Crystals of two elements: density and volume per atom

The table below lists the calculated density and volume per atom of 9 crystals of two elements. All values were obtained with PET-OMat-S in UPET 0.3.1.

| crystal | density (g/cm³) | volume per atom (Å³) |
|---|---|---|
| Ti2Cu3 (P4/nmm) | 6.9 | 13.82 |
| LaC2 (I4/mmm) | 5.3 | 17.10 |
| Ti2C (R-3m) | 4.5 | 13.32 |
| Ta7Fe6 (R-3m) | 14.0 | 14.58 |
| HfW2 (cubic Laves) | 16.4 | 18.41 |
| Si3P4 (I-43d) | 2.6 | 18.78 |
| Cu2Ir (CdI2 type) | 13.6 | 12.99 |
| MgPb (Pmma) | 7.3 | 26.49 |
| Ni6Pt (R-3m) | 11.1 | 11.72 |

No consistent connection between density and volume per atom can be read from these values. To obtain the density, one divides the mean atomic mass by the volume per atom. When these are expressed in u and Å³ respectively, the quotient multiplied by 1.6605 gives g/cm³. The spread in density is bounded by Si3P4, at 2.6 g/cm³, and HfW2, at 16.4 g/cm³.